For each of 16 crystals that contain silicon, the Debye temperature and mean nearest-neighbour distance were calculated with PET-OMat-S in UPET and entered in the table below. These results do not indicate which of the crystals can be prepared. Some of them have so far existed only on paper.

```
crystal      structure  elastic Debye temperature (K)  mean nearest-neighbour distance (Å)
ZrNbSi2           Pmmm                         394.18                                 2.67
NbW2Si5Sn           Cm                         504.99                                 2.65
HfTi7Si7Ge          Pm                         544.82                                 2.51
Ti2VMoSi8         C222                         702.73                                 2.50
TiPtRuSi2        I-4m2                         365.43                                 2.46
HfCo6SiGe5        P6mm                         461.82                                 2.44
NiPdSi2           P2_1                         254.33                                 2.43
Si14GePb         P-4m2                         473.10                                 2.39
Cr2Co2SiGe       P-6m2                         453.75                                 2.36
Co3Ni2Si10        C2/m                         474.05                                 2.31
Si6Ge3Sn2C          Cm                         379.59                                 2.30
Si3Ge2Pb3C4         Cm                         257.31                                 2.09
Hf5SiN8           R-3m                         432.95                                 2.05
HfSiC2              Pm                         357.77                                 1.99
NbSi5C6           P3m1                         815.77                                 1.92
Si5SnC6           P3m1                         906.14                                 1.91
```

As far as this table goes, the Debye temperature does not follow the mean nearest-neighbour distance in any clear way. The Debye temperature ranges from 254.33 K for NiPdSi2 to 906.14 K for Si5SnC6.